### Films with (110) faces that contain oxygen and their calculated ionisation energy, electron affinity and band gap

Gathered in the table are 9 films with (110) faces that contain oxygen, together with their ionisation energy, electron affinity and band gap as calculated with GPAW 26.7.0 using HSE06@PBE. The geometries entering these calculations stem from an earlier relaxation with r2SCAN.

```
crystal        crystal structure   film  ionisation energy (eV)  electron affinity (eV)  band gap (eV)
SiGeO4(110)               I4_1md  8.6 Å                     9.8                    4.86          4.957
HfSnO4(110)               I4_1md  7.2 Å                     9.0                    4.96          3.998
YAsO4(110)              I4_1/amd  7.5 Å                     8.9                    3.37          5.488
Nb2O5(110)                  C2/m  7.3 Å                     7.9                    3.36          4.593
Si2N2O(110)               Cmc2_1  4.7 Å                     7.7                    2.83          4.872
ZrO2(110)               I4_1/amd  7.1 Å                     7.1                    1.91          5.193
Ba2YNbO6(110)              Fm-3m  9.0 Å                     6.5                    2.66          3.850
Ag4WO4(110)               I4/mmm  9.9 Å                     5.1                    3.97          1.131
NaSbO2(110)                 C2/c  9.2 Å                     4.7                    1.94          2.808
```

- The largest electron affinity in the set belongs to HfSnO4(110) (4.96 eV), and the smallest to ZrO2(110) (1.91 eV).
- In most of these crystals a larger electron affinity is matched by a higher ionisation energy, although this holds as a tendency rather than a rule.
- A counterexample is provided by Ag4WO4(110), whose electron affinity is larger than that of Si2N2O(110) (3.97 eV against 2.83 eV) while its ionisation energy is lower (5.1 eV against 7.7 eV).